Crystals of space group R-3m that contain oxygen: maximum atomic spin moments

Here we compare maximum atomic spin moments for 6 crystals of space group R-3m that contain oxygen. The values come from calculations with PBEsol, run in Quantum ESPRESSO 7.5. The structures were relaxed beforehand with PBE, a different method. Mean atomic mass needs no calculation. The formula alone gives it.

| crystal | max. spin moment of an atom (μB) | mean atomic mass (u) |
|---|---|---|
| NiAg2O2 | 0.379 | 61 |
| LiNiO2 | 0.745 | 24 |
| Li3Ni3RuO8 | 0.802 | 28 |
| Li3VNi3O8 | 0.926 | 25 |
| NiO | 1.300 | 37 |
| CuCrO2 | 2.436 | 37 |

At the top of the range is CuCrO2, with the largest maximum atomic spin moment: 2.436 μB. At the bottom is NiAg2O2, with 0.379 μB. Maximum atomic spin moment and mean atomic mass do not follow each other in any clear way in this set.